## Crystals that contain platinum: minimum direct gaps from calculation

For 6 crystals that contain platinum, the minimum direct gaps were calculated with r2SCAN in the unnamed plane-wave code, and the table gathers the results. The structures themselves come from an earlier relaxation with rVV10. Unlike the other columns, the mean atomic mass comes straight from the formula rather than from the calculations.

```
crystal            minimum direct gap (eV)  mean atomic mass (u)
ZrPt3Se4S4 (P2/m)                      0.7                    93
TiPtSe2S2 (P2/m)                       0.6                    78
PtGeSe2S2 (P2/m)                       0.5                    82
Pt3SnSe4S4 (P2/m)                      0.8                    96
Pt3Se2S4 (P-3m1)                       0.7                    97
HfPtSe2S2 (P2/m)                       0.9                    99
```

A higher mean atomic mass generally goes with a larger minimum direct gap here, although individual crystals may not follow it. The rule does not hold for every pair. PtGeSe2S2 has a higher mean atomic mass than TiPtSe2S2 (82 u against 78 u), yet a smaller minimum direct gap (0.5 eV against 0.6 eV).